Minimum optical phonon frequency, elastic constant C12, shear modulus and Poisson's ratio calculated for crystals that contain zinc

We consider 8 crystals that contain zinc. Their minimum optical phonon frequency, elastic constant C12, shear modulus and Poisson's ratio were calculated at the HSE06 level with the unnamed code and are listed in the table.

```
crystal     structure  min. optical phonon at Γ (cm⁻¹)  C12 (GPa)  shear modulus (GPa)  Poisson's ratio
Zn2AlAgTe4      I-42m                            44.80       36.7                   21             0.30
Zn2AlAuTe4      I-42m                            36.68       40.4                   23             0.30
Y3Mg2Zn         P-3m1                            78.54       26.4                   33             0.22
Y3Zn2Au        P4/mmm                            64.50       56.9                   38             0.27
SrZnCuGe2       I-4m2                            62.29       24.6                   50             0.21
LaZnSi       P6_3/mmc                           103.00       40.4                   62             0.19
Zn2Ni6C         Fm-3m                           125.99      154.4                   85             0.31
Sc3ZnO          Pm-3m                           146.99       51.9                   85             0.19
```

- The minimum optical phonon frequency ranges from 36.68 cm⁻¹ for Zn2AlAuTe4 to 146.99 cm⁻¹ for Sc3ZnO.
- As a rule, though not without exceptions, the crystals with the higher shear moduli also show the higher minimum optical phonon frequencies.
- SrZnCuGe2 runs against this trend. Its shear modulus is higher than that of Y3Mg2Zn (50 GPa against 33 GPa), yet its minimum optical phonon frequency is lower (62.29 cm⁻¹ against 78.54 cm⁻¹).